Listed below are the band gaps of 11 crystals that contain magnesium. The numbers come from calculations with PBEsol as the method and FLEUR as the code. The structures used here had been relaxed beforehand with a different method, r2SCAN. The mean atomic mass is given for reference and is obtained from the formula alone.

| crystal | mean atomic mass (u) | band gap (eV) |
|---|---|---|
| Mg2Pb (antifluorite) | 85 | 0.0 |
| SrMgSe2 (P4/mmm) | 67 | 0.8 |
| MgSiO3 (R3c) | 20 | 5.5 |
| MgCo6Ge6 (P6/mmm) | 63 | 0.0 |
| MgSe (wurtzite) | 52 | 2.5 |
| Mg2AlAgS4 (I-42m) | 39 | 2.3 |
| Y2MgC2 (P-6m2) | 45 | 0.0 |
| MgHgTe2 (P3m1) | 120 | 0.2 |
| Mg3Cu2P2S (P4/mmm) | 37 | 0.0 |
| Mg2AlAuTe4 (I-42m) | 98 | 1.1 |
| MgTe (R3m) | 76 | 2.3 |

Between the band gap and the mean atomic mass, no consistent trend can be seen here.

It is usual for PBEsol to give band gaps below those found in measurements.